### Computed volume per atom, Debye temperature and Young's modulus of crystals that contain molybdenum

The table below lists volume per atom, Debye temperature and Young's modulus for 15 crystals that contain molybdenum, all calculated with PET-OMat-S in UPET.

```
crystal	volume per atom (Å³)	elastic Debye temperature (K)	Young's modulus (GPa)
Nb5Mo3 (R32)	17.68	305	136.48
HfTiV2Mo8 (Pmm2)	16.89	299	129.46
Ta2W2Mo (Cm)	16.80	293	221.32
NbW2Mo3 (Cmm2)	16.29	379	277.91
TaNbMoP3 (P3m1)	15.51	514	307.56
Ru2WMo (P4/mmm)	14.92	392	296.80
WMoSi2Ge2 (P4mm)	14.49	525	333.40
NiPtMo2 (Pmmm)	14.36	385	266.81
W3MoSi6Ge2 (C2/m)	14.07	540	357.59
W2MoSi6 (I4/mmm)	13.64	597	385.62
Fe2WMoO8 (P2)	11.70	403	123.49
Zr2TiMoN4 (P3m1)	11.21	638	334.79
HfMoCN (R3m)	11.17	543	380.13
Ta2NbWMo2C3N3 (Cm)	10.57	561	419.77
VMoN2 (P312)	9.42	842	550.08
```

The volume per atom runs from 9.42 Å³ for VMoN2 up to 17.68 Å³ for Nb5Mo3. There is a clear tendency in the table for a larger volume per atom to come with a lower Debye temperature. The tendency does not hold for TaNbMoP3 and NiPtMo2. The volume per atom is 15.51 Å³ for TaNbMoP3 and 14.36 Å³ for NiPtMo2, while the Debye temperature is 514 K and 385 K respectively, so the Debye temperature of TaNbMoP3 is higher.